Listed here are the density of states near the Fermi level, formation energy and net spin moment per atom of 11 crystals that contain nickel, as obtained from PBEsol calculations run in VASP.

```
crystal,DOS within 0.2 eV of the Fermi level (states/eV per atom),formation energy (eV/atom),net moment per atom (μB)
NiCuIr (P3m1),1.2,0.075,0.18
TiCoNiIr (Pmmm),0.9,-0.518,0.20
FeNiAsBr (P3m1),1.2,-0.022,0.51
Mn2CrNi3P3 (Amm2),0.7,-0.604,0.73
MnNiSeS (Pmc2_1),0.4,-0.349,0.75
CoNiPt2 (P3m1),1.2,0.020,0.80
MnGaNi2 (Heusler),0.7,-0.289,0.99
Mn3Co3Ni2N2 (P-4m2),1.0,-0.149,1.00
Mn2FeNi5 (Pmmm),1.1,-0.031,1.28
MnFeCo2Ni4 (C2/m),1.1,-0.031,1.31
Mn4Co3Ni (P4/mmm),0.9,0.028,2.07
```

As a rule, the formation energy is higher where the density of states near the Fermi level is higher, though the rule is not strict. One exception is Mn2FeNi5. Its density of states near the Fermi level is higher than that of Mn4Co3Ni (1.1 states/eV per atom against 0.9 states/eV per atom), and still its formation energy, at −0.031 eV/atom, is lower than that of Mn4Co3Ni, at 0.028 eV/atom. The formation energy ranges from −0.604 eV/atom for Mn2CrNi3P3 to 0.075 eV/atom for NiCuIr.